Films that contain copper: density of states near the Fermi level and work function

Listed here are 6 films that contain copper and their density of states near the Fermi level and work function, each value calculated by GPAW 26.7.0 with r2SCAN+D3(BJ). The input structures are PBEsol relaxed structures.

| crystal | crystal structure | film | DOS within 0.2 eV of the Fermi level (states/eV per atom) | work function (eV) |
|---|---|---|---|---|
| CuSn(001) | – | 7 Å, Sn at the surface | 0.28 | 3.8 |
| Al2Cu(001) | Immm | 16.6 Å | 0.30 | 4.2 |
| Al5Cu7Sn2(11-20) | – | 10 Å, Sn at the surface | 0.20 | 4.4 |
| AlCu(001) | – | 7 Å, Al at the surface | 0.46 | 4.5 |
| Cu3Se2(100) | P-42_1m | 9.4 Å | 0.67 | 5.6 |
| CuF2(010) | P2_1/c | 11.6 Å | 0.68 | 7.4 |

Crystals with a larger work function mostly have a higher density of states near the Fermi level, with some exceptions. Al5Cu7Sn2(11-20) and CuSn(001) go against this: Al5Cu7Sn2(11-20) has the larger work function (4.4 eV against 3.8 eV) but the lower density of states near the Fermi level (0.20 states/eV per atom against 0.28 states/eV per atom). Work function is largest for CuF2(010) (7.4 eV) and smallest for CuSn(001) (3.8 eV).